We calculated the shear modulus, elastic constant C12, elastic constant C13 and maximum zone-centre phonon frequency without LO shift of 11 crystals of space group I4/mmm with PET-OMAD-S. The calculations were run in UPET. The results are in the table.

| crystal | shear modulus (GPa) | C12 (GPa) | C13 (GPa) | max. phonon at Γ, no LO shift (cm⁻¹) |
|---|---|---|---|---|
| Nb3Pt4 | 59.35 | 257 | 147.2 | 228 |
| YSc2GaN4 | 119.23 | 79 | 123.9 | 522 |
| HfTa2Nb2N5 | 133.82 | 318 | 118.9 | 632 |
| Al3W2 | 40.14 | 176 | 110.4 | 361 |
| Hf3CN2 | 167.41 | 193 | 101.1 | 600 |
| V2Ga | 63.70 | 171 | 100.3 | 265 |
| ZrTi2CN2 | 158.39 | 175 | 100.0 | 681 |
| CaRh2P2 | 76.16 | 94 | 96.2 | 439 |
| Hf2NbC3 | 165.22 | 192 | 90.8 | 655 |
| W3As4 | 98.11 | 151 | 80.5 | 257 |
| SrAl4 | 13.40 | 42 | 33.9 | 361 |

In most cases, a higher maximum zone-centre phonon frequency without LO shift goes with a higher shear modulus. There may be exceptions. Al3W2 and W3As4 go against this trend. The maximum zone-centre phonon frequency without LO shift of Al3W2 is higher (361 cm⁻¹ against 257 cm⁻¹). But its shear modulus is lower (40.14 GPa against 98.11 GPa).